### Computed mean nearest-neighbour distance, maximum zone-centre phonon frequency without LO shift and minimum optical phonon frequency across crystals that contain aluminium

Here are mean nearest-neighbour distance, maximum zone-centre phonon frequency without LO shift and minimum optical phonon frequency for 18 crystals that contain aluminium. Every value was calculated with rVV10, using the unnamed code.

| crystal | structure | mean nearest-neighbour distance (Å) | max. phonon at Γ, no LO shift (cm⁻¹) | min. optical phonon at Γ (cm⁻¹) |
|---|---|---|---|---|
| Al2B2AsN3 | P-6m2 | 1.91 | 892 | -447.8 |
| AlSiPbH | P3m1 | 2.12 | 1344 | -53.3 |
| AlGaSbP | P3m1 | 2.48 | 400 | 54.1 |
| AlGaSbAs | P3m1 | 2.56 | 336 | 47.5 |
| AlB5Sb6 | P-62m | 2.21 | 731 | -165.4 |
| AlB2AsN2 | Cm | 1.62 | 1184 | -76.9 |
| TiAlI6 | R3 | 2.81 | 257 | 22.9 |
| RbKAl2H8 | Cmmm | 1.90 | 1788 | -87.2 |
| Al2Cd2Se5 | P-3m1 | 2.54 | 434 | 33.2 |
| AlCu | WC type | 2.60 | 308 | 169.5 |
| Al2Ge2O5 | P-3m1 | 2.09 | 628 | -151.1 |
| Al2In2P3N | Pmm2 | 2.23 | 613 | 66.5 |
| AlBTeC | P3m1 | 2.20 | 912 | -79.0 |
| AlNiCu2 | F-43m | 2.51 | 296 | 168.3 |
| AlS | P6_3/mmc | 2.34 | 481 | 27.2 |
| Al2B2PN3 | P-6m2 | 1.86 | 1064 | -525.3 |
| AlB5As6 | P-62m | 2.01 | 829 | -134.9 |
| AlSiTe3 | P-31m | 2.57 | 476 | 58.9 |

The largest mean nearest-neighbour distance in the table belongs to TiAlI6 at 2.81 Å, and the smallest to AlB2AsN2 at 1.62 Å. In general, a higher maximum zone-centre phonon frequency without LO shift goes with a smaller mean nearest-neighbour distance in this table. Against the tendency, AlSiPbH and Al2B2AsN3 stand the other way round in mean nearest-neighbour distance: AlSiPbH has the higher maximum zone-centre phonon frequency without LO shift (1344 cm⁻¹ vs. 892 cm⁻¹), but a mean nearest-neighbour distance of 2.12 Å, which is larger than 1.91 Å.

Imaginary phonon frequencies show up as negative values in the table. Whenever one appears, the structure is not stable in the form that was calculated. These results say nothing about whether all the crystals can be made, and some of them exist only on paper.